**Table: band gaps for crystals of space group P6_3mc that contain nitrogen**

Here are the calculated band gaps for 6 crystals of space group P6_3mc that contain nitrogen, obtained with LDA in VASP 6.6.1. Unlike the other columns, the mean atomic mass follows directly from the formula.

```json
[
  {"crystal": "AlB2N3", "band gap (eV)": 3.58, "mean atomic mass (u)": 15.1},
  {"crystal": "Al2GaN3", "band gap (eV)": 3.39, "mean atomic mass (u)": 27.6},
  {"crystal": "AlGa2N3", "band gap (eV)": 2.73, "mean atomic mass (u)": 34.7},
  {"crystal": "MoN", "band gap (eV)": 0.00, "mean atomic mass (u)": 55.0},
  {"crystal": "GaIn3N4", "band gap (eV)": 0.22, "mean atomic mass (u)": 58.8},
  {"crystal": "WN", "band gap (eV)": 0.00, "mean atomic mass (u)": 98.9}
]
```

Split the table by whether the crystals contain aluminium: the 3 that do average 3.23 eV in band gap, the others 0.07 eV. As a tendency, a higher mean atomic mass goes with a smaller band gap. GaIn3N4 and MoN go against this. The mean atomic mass of GaIn3N4 is higher (58.8 u against 55.0 u), but its band gap is larger (0.22 eV against 0.00 eV). Band gaps calculated with LDA are usually smaller than measured ones.